**Crystals that contain oxygen: calculated minimum direct gap, density, mean nearest-neighbour distance and formation energy**

For 11 crystals that contain oxygen, we calculated the minimum direct gap, density, mean nearest-neighbour distance and formation energy with r2SCAN, using VASP 6.6.1, and the results are collected in the table below.

```
crystal    structure  minimum direct gap (eV)  density (g/cm³)  mean nearest-neighbour distance (Å)  formation energy (eV/atom)
LuGaO3          Pnma                     4.63              9.0                                2.022                     -3.0033
HfAl2PbO6     P4/mmm                     3.50              8.8                                1.979                     -2.7950
ScBiO3         P-3m1                     2.37              7.6                                2.232                     -2.3981
NaBiO3          R-3c                     0.70              7.0                                2.140                     -1.2587
LaSO            Cmce                     2.40              5.3                                2.289                     -2.9540
CaSnO3           R3m                     3.35              5.2                                2.097                     -2.4064
MgZn2O3        I-4m2                     1.95              4.7                                1.970                     -2.0718
TiVO3            R3c                     0.83              4.7                                1.952                     -2.9983
YInSi2O7          C2                     4.35              4.5                                1.730                     -3.0438
Mg2TiSiO6         Cm                     4.17              3.4                                1.775                     -3.1069
K3LiO2         Pn-3m                     2.06              2.3                                2.655                     -1.1453
```

The minimum direct gap and the formation energy largely run against each other, so a larger minimum direct gap mostly comes with a lower formation energy. Compare ScBiO3 with TiVO3. The minimum direct gap is larger for ScBiO3 (2.37 eV against 0.83 eV), but the formation energy of ScBiO3 is higher (-2.3981 eV/atom against -2.9983 eV/atom). The same kind of exception also appears for LuGaO3 and Mg2TiSiO6, where the larger minimum direct gap belongs to LuGaO3 (4.63 eV against 4.17 eV) and yet the formation energy of LuGaO3 is higher, at -3.0033 eV/atom compared with -3.1069 eV/atom for Mg2TiSiO6. The values of the minimum direct gap span from 0.70 eV, found for NaBiO3, to 4.63 eV, found for LuGaO3.